**Calculated density and volume per atom of elemental crystals**

The table lists the density and volume per atom of 10 elemental crystals, all calculated with LDA+SOC in the unnamed code.

```
crystal  structure  density (g/cm³)  volume per atom (Å³)
W              fcc             19.4                  15.7
Ba           Pm-3m              4.3                  53.2
Au             fcc             19.9                  16.4
Pt             fcc             21.9                  14.8
Au         diamond             12.6                  26.0
Au             hcp             19.9                  16.5
Ir             hcp             22.9                  13.9
Ta             hcp             17.0                  17.6
Au             bcc             19.8                  16.5
Pb             bcc             11.8                  29.1
```

In most cases, a higher density went with a smaller volume per atom. The tendency did not hold for Au (hcp) and W. Au (hcp) had a density of 19.9 g/cm³ and a volume per atom of 16.5 Å³, while W had 19.4 g/cm³ and 15.7 Å³, so the higher density came with the larger volume per atom. The largest volume per atom in the table, 53.2 Å³, was found for Ba. The smallest, 13.9 Å³, was found for Ir.